# Crystals of space group R-3m that contain nitrogen: calculated elastic constant C12, mean nearest-neighbour distance and formation energy

For 13 crystals of space group R-3m that contain nitrogen, we calculated the elastic constant C12, mean nearest-neighbour distance and formation energy with PET-MAD-S 1.6, using UPET 0.3.1. The results are collected in the table below.

| crystal | C12 (GPa) | mean nearest-neighbour distance (Å) | formation energy (eV/atom) |
|---|---|---|---|
| Al2Ga5N7 | 145.35 | 2.0786 | -0.564 |
| ScGaN2 | 145.54 | 2.1628 | -1.200 |
| Sc3AlN4 | 111.31 | 2.1760 | -1.998 |
| Sc3GaN4 | 128.56 | 2.1994 | -1.713 |
| Zr2HfTi2N5 | 114.48 | 2.2043 | -1.941 |
| Zr2Ti2CN3 | 143.25 | 2.2066 | -1.726 |
| Sc6InN7 | 95.38 | 2.2455 | -1.898 |
| Sc3InN4 | 99.07 | 2.2500 | -1.650 |
| Sc3In2N5 | 104.97 | 2.2599 | -1.305 |
| Zr2Nb2C3N | 131.63 | 2.2603 | -1.002 |
| Zr2Hf2C3N | 114.20 | 2.2956 | -1.351 |
| Pb2NCl | 46.94 | 2.7332 | -0.221 |
| La2PN | 67.18 | 2.7446 | -1.638 |

The elastic constant C12 ranges from 46.94 GPa for Pb2NCl to 145.54 GPa for ScGaN2. A larger mean nearest-neighbour distance is mostly accompanied by a lower elastic constant C12 in this set, though not in every case. Compared with Sc3AlN4, Zr2Nb2C3N has a larger mean nearest-neighbour distance (2.2603 Å versus 2.1760 Å) but an elastic constant C12 that is higher (131.63 GPa versus 111.31 GPa), contrary to the general tendency. A mean elastic constant C12 of 139.82 GPa is found for the 3 crystals that contain gallium, compared with 102.84 GPa for the rest.